Below are 8 crystals that contain indium with their formation energy and density of states near the Fermi level, all computed at the r2SCAN level using VASP.

<table>
<tr><th>crystal</th><th>formation energy (eV/atom)</th><th>DOS within 0.2 eV of the Fermi level (states/eV per atom)</th></tr>
<tr><td>SrMnInO4 (I4mm)</td><td>-2.14</td><td>0.199</td></tr>
<tr><td>Y2GaInAs4 (P4/mmm)</td><td>-0.83</td><td>0.386</td></tr>
<tr><td>LiInGe (half-Heusler)</td><td>-0.33</td><td>0.008</td></tr>
<tr><td>Ga2In2As3N (R3m)</td><td>-0.22</td><td>0.076</td></tr>
<tr><td>In2Ni3Sn2 (C2/m)</td><td>-0.19</td><td>0.428</td></tr>
<tr><td>InAu4Sn2Sb (I4/mmm)</td><td>-0.11</td><td>0.410</td></tr>
<tr><td>BeInAs (P6_3/mmc)</td><td>-0.03</td><td>0.217</td></tr>
<tr><td>In5Sb4N (R3m)</td><td>0.02</td><td>0.144</td></tr>
</table>

For these crystals, knowing the density of states near the Fermi level says little about the formation energy. The highest formation energy in the table belongs to In5Sb4N (0.02 eV/atom), the lowest to SrMnInO4 (-2.14 eV/atom).